**Results for crystals of space group Fm-3m: minimum direct gaps**

Calculations with PBEsol in FLEUR gave the minimum direct gaps shown below for 19 crystals of space group Fm-3m. The geometries used here come from an earlier relaxation with PBE. No calculation is needed for the mean atomic mass, which follows from the formula.

| crystal | minimum direct gap (eV) | mean atomic mass (u) |
|---|---|---|
| ScTaGe2O6 | 1.6 | 46.7 |
| Ba2ZrPbO6 | 2.0 | 66.9 |
| K3LuI6 | 3.1 | 105.4 |
| Cs2RbYF6 | 6.1 | 55.4 |
| K2SiF6 | 7.1 | 24.5 |
| BaTi2PbO6 | 1.8 | 53.6 |
| MgPb2TeO6 | 2.2 | 66.2 |
| BaCaTi2O6 | 1.8 | 36.9 |
| K2LuAgCl6 | 3.7 | 57.4 |
| ScTaPb2O6 | 2.5 | 73.6 |
| NaZr2BiO6 | 0.8 | 51.0 |
| K2PtBr6 | 1.1 | 83.6 |
| Cs2YAgCl6 | 4.0 | 67.5 |
| Cs2NaGaF6 | 5.6 | 47.3 |
| Cs2NaLuCl6 | 5.1 | 67.6 |
| Cs2PtBr6 | 1.4 | 104.5 |
| Cs2RbBiF6 | 4.8 | 67.4 |
| Cs2LiInCl6 | 2.6 | 60.0 |
| Ba2BiSbO6 | 2.7 | 70.1 |

Of all entries, K2SiF6 has the largest minimum direct gap (7.1 eV). The smallest belongs to NaZr2BiO6 (0.8 eV). For these crystals, the mean atomic mass is not a useful indicator of the minimum direct gap.